# Mean nearest-neighbour distance and surface energy of films that contain aluminium

For 18 films that contain aluminium, the table gives the mean nearest-neighbour distance and surface energy as calculated with PET-MAD-S 1.6 in UPET.

```
crystal            crystal structure    film  mean nearest-neighbour distance (Å)  surface energy (J/m²)
AlIn2Sb2As(11-20)               P3m1   8.8 Å                               2.6427                   0.44
AlIn4Sb3As2(010)                  Cm   4.5 Å                               2.5940                   0.45
Al2GaSb3(11-20)                 P3m1   4.4 Å                               2.6139                   0.54
Al2Ga3Sb5(11-20)                 R3m   6.6 Å                               2.6433                   0.63
Al3Ga2Sb5(11-20)                 R3m   8.7 Å                               2.6499                   0.63
AlGa2SbAs2(11-20)               P3m1   6.3 Å                               2.4722                   0.69
AlBP2(100)                      C2/m   5.9 Å                               1.9941                   0.69
GaAlAs2(11-20)                   R3m  10.0 Å                               2.4386                   0.78
AlGa2P3(11-20)                  P3m1   5.7 Å                               2.3308                   0.98
AlP(110)                 zinc blende   5.8 Å                               2.3315                   1.05
AlCu(11-20)                  WC type   6.9 Å                               2.4794                   1.35
Al6CuRu2(100)                   C2/m  16.7 Å                               2.5599                   1.55
GaAlN2(010)                   Pmc2_1   5.4 Å                               1.8316                   1.74
AlRh(110)                  CsCl type  10.6 Å                               2.5355                   2.06
ScAl2In3N6(010)                 C2/m  14.1 Å                               2.0794                   2.36
AlN(110)                 zinc blende   4.6 Å                               1.8133                   2.57
Sc4AlInN6(010)                  Pmmn   9.4 Å                               2.0370                   2.77
Sc2AlN3(001)                    Immm  13.9 Å                               2.0906                   3.03
```

In most cases, a crystal whose surface energy is higher has a smaller mean nearest-neighbour distance. Compare AlRh(110) with AlBP2(100): the surface energy is 2.06 J/m² and 0.69 J/m², so AlRh(110) has the higher surface energy. The mean nearest-neighbour distance of AlRh(110) (2.5355 Å) is nevertheless larger than that of AlBP2(100) (1.9941 Å). Likewise, Al6CuRu2(100) has a higher surface energy than GaAlAs2(11-20) (1.55 J/m² vs. 0.78 J/m²) and nevertheless a larger mean nearest-neighbour distance (2.5599 Å vs. 2.4386 Å). The mean nearest-neighbour distance ranges from 1.8133 Å for AlN(110) to 2.6499 Å for Al3Ga2Sb5(11-20).